### Table of maximum zone-centre phonon frequency without LO shift and formation energy for crystals that contain carbon

The table below lists the maximum zone-centre phonon frequency without LO shift and formation energy of 7 crystals that contain carbon, as calculated with PBE+D3 in CP2K.

```
crystal     structure  max. phonon at Γ, no LO shift (cm⁻¹)  formation energy (eV/atom)
GeSn3C2          Imm2                                534.14                      0.7856
AlInC    half-Heusler                                208.63                      1.1951
ZnSnSeC    I2_12_12_1                                568.31                      0.2605
Ge2CO2          I-4m2                                764.67                     -0.6114
GePb3C2          Imm2                                456.49                      1.1846
Sn6C5            C2/m                                466.10                      1.3862
RbC8           P6/mmm                               1349.15                     -0.1065
```

The highest formation energy in the table was that of Sn6C5 (1.3862 eV/atom), and the lowest was that of Ge2CO2 (-0.6114 eV/atom). On the whole, where the maximum zone-centre phonon frequency without LO shift was higher, the formation energy was lower. One exception was Sn6C5, whose maximum zone-centre phonon frequency without LO shift of 466.10 cm⁻¹ was higher than the 208.63 cm⁻¹ of AlInC, while its formation energy, 1.3862 eV/atom, was higher than that of AlInC, 1.1951 eV/atom.